**Computed mean nearest-neighbour distance and density for a set of crystals of space group P2_1**

Calculations with MACE-MPA-0+D3(BJ) in MACE 0.3.16 supply the mean nearest-neighbour distance and density of the 12 crystals of space group P2_1 shown below.

```
crystal,mean nearest-neighbour distance (Å),density (g/cm³)
Cd3Se3O10,1.81,5.23
Co2SiGe,2.32,8.11
HfTiO4,2.00,7.60
PtRuSiGe,2.52,11.90
ZrTiO4,2.00,5.19
CoIrSi2,2.34,10.82
TiP2O7,1.57,2.78
ZrHfO4,2.09,7.81
YNbO4,2.04,5.56
VP2O7,1.57,2.89
NiRuSi2,2.34,7.62
Hf2AsClO2,2.24,8.82
```

The density ranges from 2.78 g/cm³ for TiP2O7 to 11.90 g/cm³ for PtRuSiGe. Crystals with a larger mean nearest-neighbour distance tend, on the whole, to have a higher density as well.

The tendency does not hold for NiRuSi2 and Hf2AsClO2. With a mean nearest-neighbour distance of 2.34 Å, NiRuSi2 lies above Hf2AsClO2 at 2.24 Å, yet the density of NiRuSi2 is lower, with 7.62 g/cm³ against 8.82 g/cm³. Averaged over the 4 crystals that contain silicon, the density amounts to 9.61 g/cm³. For the others, the average is 5.74 g/cm³.